Calculations with PBEsol in Quantum ESPRESSO 7.5 give the change in volume per atom and distance to the site's neighbours listed below for 8 point defects in crystals that contain germanium.

```
crystal    crystal structure                      defect  change in volume (%)  mean distance to neighbours (Å)
WSiGe                   Pmmn                    12.5% Zr                 2.221                             2.70
GeO2                  rutile                    6.25% In                 2.442                             2.08
SiGe7                   C2/m                    7.14% Sb                 4.047                             2.66
HfGe2SnO8                I-4                     6.25% F                 3.255                             2.07
SiGe                     R3m                       25% C               -13.191                             2.16
Ti3GeC2             P6_3/mmc                       25% B                 2.167                             2.19
AlGeP                   P3m1  Pb-doped, cell of 24 atoms                 2.605                             2.60
TaGe2B                  P3m1  Ga-doped, cell of 36 atoms                 0.003                             2.18
```

There is no clear tendency linking the distance to the site's neighbours to the change in volume per atom here.